I ran PET-OMat-S calculations in UPET for 15 crystals of three elements, and the table gives the maximum zone-centre phonon frequency without LO shift, minimum optical phonon frequency and mean nearest-neighbour distance that came out of them. The column for mean atomic mass needs no calculation. It follows from the formula of each crystal.

```
crystal,mean atomic mass (u),"max. phonon at Γ, no LO shift (cm⁻¹)",min. optical phonon at Γ (cm⁻¹),mean nearest-neighbour distance (Å)
WMoO6 (P4/nmm),47,987.07,-116,1.84
W2SO9 (Cmmm),45,895.53,-719,1.79
V5CN4 (I4/m),32,739.30,151,2.02
CaSnO3 (cubic perovskite),41,706.45,-137,2.20
Al5P2N3 (R-3m),24,600.91,121,2.18
HfTiN2 (P-3m1),64,507.49,141,2.23
AgNbO3 (cubic perovskite),50,471.97,-197,2.18
NiWP2 (P-3m1),76,383.74,137,2.35
Cr6InSi (Pm-3),57,370.72,137,2.21
NiPtSi (P6_3/mmc),94,369.12,-128,2.42
Mg2TeS (P-4m2),52,291.66,88,2.58
ZrCoGe2 (Pmc2_1),74,259.12,38,2.50
LaCu3Sn2 (P6/mmm),94,212.91,-52,2.78
LuMnRh2 (Heusler),109,178.85,143,2.77
NiAg2Sn (Heusler),98,150.95,95,2.82
```

Of all the crystals here, WMoO6 has the highest maximum zone-centre phonon frequency without LO shift (987.07 cm⁻¹), while NiAg2Sn has the lowest (150.95 cm⁻¹). As a tendency, the maximum zone-centre phonon frequency without LO shift falls as the mean nearest-neighbour distance rises in this table. Compare CaSnO3 with AgNbO3. Although CaSnO3 has the larger mean nearest-neighbour distance, 2.20 Å against 2.18 Å, its maximum zone-centre phonon frequency without LO shift of 706.45 cm⁻¹ is higher than that of AgNbO3, 471.97 cm⁻¹. Compare CaSnO3 with Cr6InSi. With 2.20 Å and 2.21 Å, the two are almost alike in mean nearest-neighbour distance, yet the maximum zone-centre phonon frequency without LO shift is 706.45 cm⁻¹ for CaSnO3 and 370.72 cm⁻¹ for Cr6InSi.

A negative entry in this table of phonon frequencies stands for an imaginary frequency, and such a frequency tells us that the structure, as given, is not stable.